### Films that contain antimony: mean nearest-neighbour distance, electron affinity and minimum direct gap

Here 12 films that contain antimony appear with their mean nearest-neighbour distance, electron affinity and minimum direct gap, each computed with PBE using GPAW.

| crystal | crystal structure | film | mean nearest-neighbour distance (Å) | electron affinity (eV) | minimum direct gap (eV) |
|---|---|---|---|---|---|
| AlGa3SbAs3(11-20) | P3m1 | 4.1 Å | 2.462 | 3.713 | 1.723 |
| In2SbP(11-20) | R3m | 4.4 Å | 2.598 | 3.629 | 1.639 |
| BiSbTe2S(010) | C2/m | 4.2 Å | 2.648 | 3.678 | 1.463 |
| Li3Sb(110) | Fm-3m | 13.9 Å | 2.746 | 2.821 | 1.067 |
| BaCd2Sb2(10-11) | P-3m1 | 3.7 Å | 2.981 | 3.251 | 1.020 |
| Sr3Ca6BiSb2P3(110) | – | 9 Å, Sb at the surface | 2.920 | 3.217 | 0.795 |
| GaAlSb2(010) | Cm | 11.0 Å | 2.780 | 4.070 | 0.715 |
| AlInSbP(11-20) | P3m1 | 6.4 Å | 2.513 | 4.591 | 0.698 |
| GaSb(10-10) | wurtzite | 11.4 Å | 2.658 | 4.077 | 0.640 |
| Ga3Sb2As(11-20) | P3m1 | 6.4 Å | 2.587 | 4.517 | 0.553 |
| Ga3SbAs2(11-20) | P3m1 | 6.3 Å | 2.522 | 4.592 | 0.533 |
| Sn2Sb2Se5(010) | Cm | 8.9 Å | 2.744 | 4.463 | 0.314 |

Of all entries, AlGa3SbAs3(11-20) reaches the largest minimum direct gap (1.723 eV), while Sn2Sb2Se5(010) stays at the smallest (0.314 eV). In most pairs of crystals, the one with the larger minimum direct gap has the smaller electron affinity. AlGa3SbAs3(11-20) and Sr3Ca6BiSb2P3(110) go against this tendency: AlGa3SbAs3(11-20) has the larger minimum direct gap (1.723 eV against 0.795 eV), yet its electron affinity is larger (3.713 eV against 3.217 eV).